Below are effective hole mass, effective electron mass and ionisation energy for 6 sheets that contain hafnium. Every value comes from PBEsol calculations done in GPAW 26.7.0. Structures were relaxed beforehand with PBE.

| crystal | hole mass (mₑ) | electron mass (mₑ) | ionisation energy (eV) |
|---|---|---|---|
| HfO2 | 1.6 | 1.45 | 8.11 |
| Hf2SnSeS5 | 0.3 | 0.45 | 6.29 |
| HfS2 | 0.2 | 0.42 | 6.40 |
| ZrHfTiS6 | 0.2 | 0.53 | 6.25 |
| Hf2TiSeS5 | 0.2 | 0.52 | 5.95 |
| HfSe2 | 0.2 | 0.32 | 5.56 |

At the top of the range sits HfO2, with an ionisation energy of 8.11 eV. HfSe2 is at the bottom with 5.56 eV. Set side by side, effective hole mass and ionisation energy mostly move in the same direction, a larger effective hole mass going with a higher ionisation energy. An exception is Hf2SnSeS5 against HfS2. Its effective hole mass is larger (0.3 mₑ against 0.2 mₑ), yet its ionisation energy is lower (6.29 eV against 6.40 eV).